This table collects 10 films with (001) faces together with their work function and density of states near the Fermi level. The values come from calculations with PBEsol, run in GPAW.

| crystal | crystal structure | film | work function (eV) | DOS within 0.2 eV of the Fermi level (states/eV per atom) |
|---|---|---|---|---|
| TiAl(001) | C2/m | 13.0 Å | 3.8 | 0.9 |
| CoPtSi2(001) | P2_1 | 4.7 Å | 5.0 | 0.5 |
| ZrSi2(001) | Fddd | 6.7 Å | 3.6 | 0.7 |
| Ni3Sb4(001) | C2/m | 10.4 Å | 4.5 | 0.4 |
| NiRuMo(001) | C2/m | 6.0 Å | 4.9 | 1.2 |
| LiNi2H3(001) | – | 11 Å, Li at the surface | 3.1 | 0.4 |
| Ta2NiPtB4(001) | – | 8 Å, Pt at the surface | 5.3 | 0.4 |
| CrFeSi2(001) | P2_1 | 4.5 Å | 4.7 | 1.0 |
| Sr2AuC(001) | Cmcm | 12.5 Å | 2.9 | 0.9 |
| Pt2BiAs3(001) | – | 11 Å, Bi at the surface | 3.9 | 0.5 |

In this table, the work function and the density of states near the Fermi level are not related in any clear way. If you take only the 3 crystals that contain platinum, their density of states near the Fermi level averages 0.5 states/eV per atom, compared with 0.8 states/eV per atom for the rest.